## Table of formation energy and density for crystals that contain chlorine

Calculated values only: formation energy and density of 10 crystals that contain chlorine, obtained with SIESTA 5.4.2 at the PBE+SOC level.

| crystal | formation energy (eV/atom) | density (g/cm³) |
|---|---|---|
| K3BrCl2 (P-6m2) | -2.07 | 2.2 |
| K4ICl3 (Pm-3m) | -2.02 | 2.2 |
| NaClF2 (R-3m) | -1.63 | 2.4 |
| K4I3Cl (Pm-3m) | -1.82 | 2.8 |
| CaMgAsCl (Pmm2) | -1.34 | 2.9 |
| CsCl (rock salt) | -2.25 | 3.2 |
| In3BrCl2 (P-6m2) | -0.91 | 4.0 |
| Cs2CdHgCl6 (Fm-3m) | -1.57 | 4.3 |
| Ag3BrCl2 (P-6m2) | -0.49 | 5.6 |
| Tl3BrCl2 (P-6m2) | -1.05 | 5.9 |

A higher formation energy tends to come with a higher density in this set. Compare NaClF2 with CsCl. The formation energy of NaClF2 is -1.63 eV/atom, that of CsCl -2.25 eV/atom, and yet the density of NaClF2 (2.4 g/cm³) is lower than that of CsCl (3.2 g/cm³). Mean density: 2.4 g/cm³ for the 3 crystals that contain potassium, 4.0 g/cm³ for all others.